**Maximum lasting d-shell moment and Sommerfeld coefficient of crystals that contain selenium**

Listed are 15 crystals that contain selenium and their maximum lasting d-shell moment and Sommerfeld coefficient. The calculations used PBEsol+DMFT and were carried out in w2dynamics 1.1.5 on the bands of Quantum ESPRESSO 7.5. The structures come from an earlier relaxation with r2SCAN+D3(BJ). The DMFT results are for the paramagnetic state at 600 K.

| crystal | structure | max. lasting moment of a d shell (μB) | Sommerfeld coefficient γ (mJ/(K²·mol of atoms)) |
|---|---|---|---|
| RuSe4 | C2/m | 0.012 | 0.55 |
| PdTeSe | P3m1 | 0.038 | 1.05 |
| NiSe2 | P6_3mc | 0.063 | 1.29 |
| NbBSe | R-3m | 0.073 | 0.59 |
| TiSe2 | R3m | 0.077 | 0.49 |
| PdSe2 | Pnnm | 0.090 | 1.51 |
| Ni2PtSe6 | R-3 | 0.101 | 1.27 |
| NiPt2Se6 | R-3 | 0.187 | 1.38 |
| Nb3ReSe8 | Cm | 0.269 | 1.72 |
| NbSe2 | P6_3/mmc | 0.280 | 2.78 |
| NbPt2Te3Se3 | P3m1 | 0.373 | 1.79 |
| VSe2 | R3m | 0.613 | 4.32 |
| V3SnSe8 | P-3m1 | 0.902 | 3.72 |
| VSnSe4 | P2/m | 1.013 | 3.69 |
| ZrHfV2Se8 | C2/m | 1.108 | 4.74 |

Where the Sommerfeld coefficient is larger, the maximum lasting d-shell moment is mostly larger too. PdTeSe and TiSe2 go against this. Although PdTeSe has the larger Sommerfeld coefficient of the two (1.05 mJ/(K²·mol of atoms) and 0.49 mJ/(K²·mol of atoms)), its maximum lasting d-shell moment of 0.038 μB is smaller than the 0.077 μB of TiSe2. Splitting the table helps here. The 4 crystals that contain vanadium have a mean maximum lasting d-shell moment of 0.909 μB, the others one of 0.142 μB. The maximum lasting d-shell moment is largest for ZrHfV2Se8, at 1.108 μB, and smallest for RuSe4, at 0.012 μB.